For 17 crystals that contain antimony, volume per atom and bulk modulus were computed at the r2SCAN level with the unnamed code, as listed below. The mean atomic mass is derived from the composition alone, not from the calculations.

```
crystal              structure  mean atomic mass (u)  volume per atom (Å³)  bulk modulus (GPa)
NaSbO3        cubic perovskite                  38.5                 11.87                 181
Al2Ga2Sb2PN                 P2                  60.2                 21.24                  76
MgSiSbAs            I2_12_12_1                  62.3                 26.61                  55
Ca2Sb                   I4/mmm                  67.3                 31.60                  38
Sc2BiSbS4                   C2                  68.6                 24.28                  64
SbO                      Pm-3m                  68.9                 16.58                 116
BaCa3Sb2O                 I4mm                  73.9                 28.57                  39
Al2GaInB2Sb6                C2                  82.6                 26.21                  62
Zn2Ge2Sb3P                  C2                  84.0                 26.06                  59
In4SbP3                    R3m                  84.2                 27.98                  59
GaSb               zinc blende                  95.7                 28.82                  53
In3Sb2As                  P3m1                 110.5                 32.96                  47
Sc4PdPt3Sb4              P-43m                 113.2                 21.34                 120
InSb               zinc blende                 118.3                 35.22                  43
SnSb                 rock salt                 120.2                 28.89                  58
InSb7                    Im-3m                 120.9                 26.98                  58
La4Pt4Bi3Sb              P-43m                 173.7                 27.54                  86
```

- NaSbO3 has the highest bulk modulus in the table, 181 GPa, and Ca2Sb the lowest, 38 GPa.
- A higher bulk modulus tends to go with a smaller volume per atom in this set.
- Compare La4Pt4Bi3Sb with Zn2Ge2Sb3P: bulk modulus 86 GPa and 59 GPa, volume per atom 27.54 Å³ and 26.06 Å³. Here the higher bulk modulus comes with the larger volume per atom.
- The 3 crystals that contain oxygen have a mean bulk modulus of 112 GPa, the others one of 63 GPa.